Computed Young's modulus and lattice parameter a of selected crystals of space group P2

This table covers 9 crystals of space group P2. For each of them it gives the Young's modulus and lattice parameter a. The values come from SevenNet-l3i5+D3(BJ) calculations run in SevenNet.

| crystal | Young's modulus (GPa) | a (Å) |
|---|---|---|
| HfTiI8 | 16.7 | 6.877 |
| YTaBr8 | 14.2 | 6.578 |
| YTaBr4Cl4 | 13.3 | 6.416 |
| HfTiBr8 | 14.4 | 6.416 |
| ZrHfCl8 | 18.3 | 6.205 |
| HfTiCl8 | 19.8 | 6.051 |
| HfSiO4 | 36.3 | 5.869 |
| ZrHfTiSnO8 | 113.3 | 5.595 |
| HfTiF8 | 22.8 | 4.945 |

In most pairs of crystals, the one with the higher Young's modulus has the smaller lattice parameter a. HfTiI8 does not fit this pattern when set beside YTaBr4Cl4. Its Young's modulus is higher, 16.7 GPa against 13.3 GPa. Its lattice parameter a is larger, 6.877 Å against 6.416 Å. The largest lattice parameter a in the table belongs to HfTiI8, with 6.877 Å. The smallest belongs to HfTiF8, with 4.945 Å.